### Calculated maximum gap near the Fermi level and defect formation energy of tellurium vacancies

The table below lists 12 tellurium vacancies with their maximum gap near the Fermi level and defect formation energy. All values were calculated with PBEsol in GPAW.

```json
[
  {"crystal": "Sb4Te5Se", "crystal structure": "–", "defect": "Te vacancy (site 2 of 3), sheet, cell of 19 atoms", "max. gap near the Fermi level (eV)": 0.3, "defect formation energy (eV)": 1.22},
  {"crystal": "Bi2Sb2Te5Se", "crystal structure": "–", "defect": "Te vacancy (next to 2 Bi and 1 Sb), sheet, cell of 19 atoms", "max. gap near the Fermi level (eV)": 0.3, "defect formation energy (eV)": 1.17},
  {"crystal": "Cd3TeSe2", "crystal structure": "P3m1", "defect": "Te vacancy (site 2 of 2), cell of 35 atoms", "max. gap near the Fermi level (eV)": 0.4, "defect formation energy (eV)": 2.33},
  {"crystal": "SrGa2Te4", "crystal structure": "Cccm", "defect": "Te vacancy (site 1 of 2), cell of 27 atoms", "max. gap near the Fermi level (eV)": 0.4, "defect formation energy (eV)": 1.83},
  {"crystal": "Bi4Te5Se", "crystal structure": "–", "defect": "Te vacancy (site 1 of 3), sheet, cell of 19 atoms", "max. gap near the Fermi level (eV)": 0.5, "defect formation energy (eV)": 1.45},
  {"crystal": "Cd3TeSeS", "crystal structure": "P3m1", "defect": "Te vacancy, cell of 23 atoms", "max. gap near the Fermi level (eV)": 0.6, "defect formation energy (eV)": 2.20},
  {"crystal": "ZnCdHgTe3", "crystal structure": "P3m1", "defect": "Te vacancy (next to 3 Hg and 1 Zn), cell of 23 atoms", "max. gap near the Fermi level (eV)": 0.7, "defect formation energy (eV)": 1.70},
  {"crystal": "Ga2CdTe4", "crystal structure": "I-4", "defect": "Te vacancy, cell of 34 atoms", "max. gap near the Fermi level (eV)": 0.9, "defect formation energy (eV)": 2.07},
  {"crystal": "MgZn2Cd2Te5", "crystal structure": "R3m", "defect": "Te vacancy (next to 1 Mg and 3 Zn), cell of 29 atoms", "max. gap near the Fermi level (eV)": 1.0, "defect formation energy (eV)": 3.27},
  {"crystal": "WTe2", "crystal structure": "–", "defect": "Te vacancy, sheet, cell of 35 atoms", "max. gap near the Fermi level (eV)": 1.0, "defect formation energy (eV)": 2.49},
  {"crystal": "WTeSe", "crystal structure": "–", "defect": "Te vacancy, sheet, cell of 35 atoms", "max. gap near the Fermi level (eV)": 1.1, "defect formation energy (eV)": 2.17},
  {"crystal": "CdTe", "crystal structure": "I-4m2", "defect": "Te vacancy, +0.75% biaxial strain in the (001) plane, cell of 31 atoms", "max. gap near the Fermi level (eV)": 1.1, "defect formation energy (eV)": 2.63}
]
```

Crystals with a larger maximum gap near the Fermi level tend to have a higher defect formation energy as well, though not in every case. The tendency does not hold for the Te vacancy in ZnCdHgTe3 and the Te vacancy in Cd3TeSe2. The maximum gap near the Fermi level of the Te vacancy in ZnCdHgTe3 is 0.7 eV and that of the Te vacancy in Cd3TeSe2 is 0.4 eV, but the defect formation energy of the Te vacancy in ZnCdHgTe3 (1.70 eV) is lower than that of the Te vacancy in Cd3TeSe2 (2.33 eV). Likewise, the Te vacancy in Ga2CdTe4 and the Te vacancy in Cd3TeSeS do not follow the pattern. Although the maximum gap near the Fermi level of the Te vacancy in Ga2CdTe4 (0.9 eV) is larger than that of the Te vacancy in Cd3TeSeS (0.6 eV), the defect formation energy of the Te vacancy in Ga2CdTe4 (2.07 eV) is lower than that of the Te vacancy in Cd3TeSeS (2.20 eV). Averaged over the 6 crystals that contain selenium, the maximum gap near the Fermi level is 0.5 eV, compared with 0.8 eV for the rest.

For the defect energies, atoms are exchanged with the pure elements, and the defects are neutral.